Listed here are 14 crystals that contain hafnium with their density of states near the Fermi level and formation energy, calculated at the PBE level using SIESTA. The mean atomic mass follows directly from the formula and does not depend on the calculations.

| crystal | structure | mean atomic mass (u) | DOS within 0.2 eV of the Fermi level (states/eV per atom) | formation energy (eV/atom) |
|---|---|---|---|---|
| Hf2TiN3 | I4/mmm | 74 | 0.33 | −1.92 |
| ZrHf3TiN5 | Imm2 | 74 | 0.34 | −1.91 |
| Hf2WMoN4 | P4mm | 87 | 0.54 | −1.04 |
| ZrHf2C3 | Immm | 81 | 0.14 | −1.01 |
| ZrHfSi2 | Pmc2_1 | 81 | 0.25 | −0.90 |
| Ba3Hf3Al2O2 | P-4m2 | 103 | 0.52 | −0.77 |
| HfNiPtSi2 | I-4m2 | 98 | 0.61 | −0.74 |
| HfAlN | P31m | 73 | 0.34 | −0.73 |
| ZrHfH4 | C2/m | 46 | 0.20 | −0.61 |
| Hf2Zn3Rh3 | P4mm | 108 | 0.45 | −0.60 |
| ZrHfNi6 | P-6m2 | 78 | 0.25 | −0.49 |
| HfNbSi2 | Pmmn | 82 | 0.43 | −0.43 |
| HfPtSn | half-Heusler | 164 | 0.65 | −0.20 |
| MgHfOs2C4 | P4mm | 79 | 0.50 | 0.38 |

Crystals with a higher density of states near the Fermi level mostly have a higher mean atomic mass as well. Compared with ZrHf2C3, HfAlN has a higher density of states near the Fermi level, 0.34 states/eV per atom against 0.14 states/eV per atom. Its mean atomic mass, however, is lower: 73 u for HfAlN and 81 u for ZrHf2C3.

These calculations say nothing about whether every crystal listed can be made, and some exist only on paper.